The table below lists the mean nearest-neighbour distance and density of states near the Fermi level of 13 films that contain silicon, all calculated with optB88-vdW in SIESTA.

```
crystal          crystal structure                     film  mean nearest-neighbour distance (Å)  DOS within 0.2 eV of the Fermi level (states/eV per atom)
NiSi(100)                     Pnma                   10.3 Å                               2.3017                                                      0.409
Co3W2Si4(111)                    –    9 Å, W at the surface                               2.3251                                                      0.556
TiCuSi(001)                      –   9 Å, Si at the surface                               2.5570                                                      0.736
TiMoSi2(100)                P2_1/m                    9.7 Å                               2.5268                                                      0.781
Ni2PdPtSi4(010)                  –  12 Å, Pt at the surface                               2.3542                                                      0.470
Fe2Co3Si4(111)                   –   9 Å, Fe at the surface                               2.2942                                                      0.375
CoSi2(111)                       –   9 Å, Si at the surface                               2.3249                                                      0.532
Ni2PdIrSi4(010)                  –  12 Å, Ir at the surface                               2.3306                                                      0.427
Ni2SiGe(100)                Pmn2_1                   10.2 Å                               2.3109                                                      0.399
Si3C(11-20)                   P3m1                   10.1 Å                               2.0245                                                      0.128
Ni2PdRuSi4(010)                  –  12 Å, Ru at the surface                               2.3266                                                      0.393
NiPdSi2(010)                     –  12 Å, Pd at the surface                               2.3600                                                      0.449
V2Co3Si4(111)                    –    9 Å, V at the surface                               2.3118                                                      0.474
```

TiMoSi2(100) has the highest density of states near the Fermi level in the table, 0.781 states/eV per atom, and Si3C(11-20) the lowest density of states near the Fermi level, 0.128 states/eV per atom. The mean nearest-neighbour distance and the density of states near the Fermi level move together for most of these crystals, a larger mean nearest-neighbour distance generally coming with a higher density of states near the Fermi level. The trend is not without exceptions. The mean nearest-neighbour distance of NiPdSi2(010) is larger than that of Co3W2Si4(111), 2.3600 Å compared with 2.3251 Å, but the density of states near the Fermi level of NiPdSi2(010) is lower: 0.449 states/eV per atom against 0.556 states/eV per atom.